Table: electron affinity, surface energy, ionisation energy and band gap of films that contain aluminium

This table covers 13 films that contain aluminium. It shows electron affinity, surface energy, ionisation energy and band gap. These were computed with r2SCAN, using GPAW 26.7.0.

```
crystal	crystal structure	film	electron affinity (eV)	surface energy (J/m²)	ionisation energy (eV)	band gap (eV)
MgAl2C2(10-11)	P-3m1	5.2 Å	2.095	1.6	3.7	1.56
AlBN2(11-20)	R3m	5.7 Å	2.296	0.8	5.5	3.21
Al2InBi2As(010)	Cm	4.5 Å	3.478	0.4	5.0	1.52
Al4GaAs5(010)	Cm	4.0 Å	3.619	0.7	5.9	2.24
Al2GaSbAs2(100)	I-4m2	4.2 Å	3.793	0.6	5.3	1.51
AlIn2SbAs2(010)	Imm2	8.6 Å	3.892	0.6	4.9	1.00
AlGa2Sb3(11-20)	P3m1	8.8 Å	3.952	0.6	4.9	0.94
Al3Ga2Sb5(100)	Imm2	8.7 Å	4.001	0.6	5.0	0.99
AlAs(001)	Pa-3	13.9 Å	4.097	0.6	5.6	1.51
AlSb(110)	zinc blende	13.1 Å	4.127	0.7	5.1	0.97
Al3As2P(010)	Imm2	11.9 Å	4.239	0.9	5.7	1.47
Al4As3P(010)	Cm	6.0 Å	4.356	0.9	5.8	1.44
AlIn2Sb3(100)	I-4m2	6.9 Å	4.533	0.5	4.9	0.36
```

Band gap and electron affinity tend to move in opposite directions. Where the band gap is larger, the electron affinity is usually smaller. Compare Al3As2P(010) with AlGa2Sb3(11-20). Al3As2P(010) has the larger band gap: 1.47 eV against 0.94 eV. Its electron affinity is larger, though: 4.239 eV against 3.952 eV. AlAs(001) and AlIn2SbAs2(010) are another exception. The band gap of AlAs(001) is larger, 1.51 eV against 1.00 eV. Yet its electron affinity is larger: 4.097 eV against 3.892 eV. The band gap ranges from 0.36 eV for AlIn2Sb3(100) to 3.21 eV for AlBN2(11-20). 6 crystals here contain antimony. Their mean band gap is 0.96 eV. For the others, it is 1.85 eV.